This table holds calculated Poisson's ratio, elastic constant C33 and density of states near the Fermi level for 12 crystals that contain magnesium. I ran the calculations in the unnamed plane-wave code at the r2SCAN level.

```
crystal             Poisson's ratio  C33 (GPa)  DOS within 0.2 eV of the Fermi level (states/eV per atom)
Mg2Ni3N (R-3m)               0.3332     243.95                                                        0.5
MgCu2 (P6/mmm)               0.3089     121.00                                                        0.3
LaMgBN (P4/nmm)              0.2501     252.75                                                        0.3
MgSn2Bi2 (R-3m)              0.2746      54.46                                                        0.3
SrMgSi (P-6m2)               0.2351      58.09                                                        0.3
CaMgTi2P4 (P4/mmm)           0.2514     221.25                                                        0.3
MgSn2Sb2 (R-3m)              0.2614      62.13                                                        0.2
MgSn2As2 (R-3m)              0.2520      71.31                                                        0.2
MgZr2IN3 (P4/mmm)            0.2858     141.99                                                        0.2
Li2MgBi (P4/mmm)             0.1599      62.00                                                        0.2
CaMgHf2P4 (P4/mmm)           0.2329     253.90                                                        0.2
Mg2AsH (P4/mmm)              0.2154     177.79                                                        0.0
```

Sorting the crystals by density of states near the Fermi level does not bring their elastic constant C33 into any recognisable order. For MgSn2As2 71.31 GPa, MgSn2Sb2 62.13 GPa, MgSn2Bi2 54.46 GPa, I find the elastic constant C33 falling with each step down the group.

The 3 crystals that contain tin have a mean elastic constant C33 of 62.63 GPa, the others one of 170.30 GPa. No crystal here has an elastic constant C33 above that of CaMgHf2P4 (253.90 GPa) or below that of MgSn2Bi2 (54.46 GPa).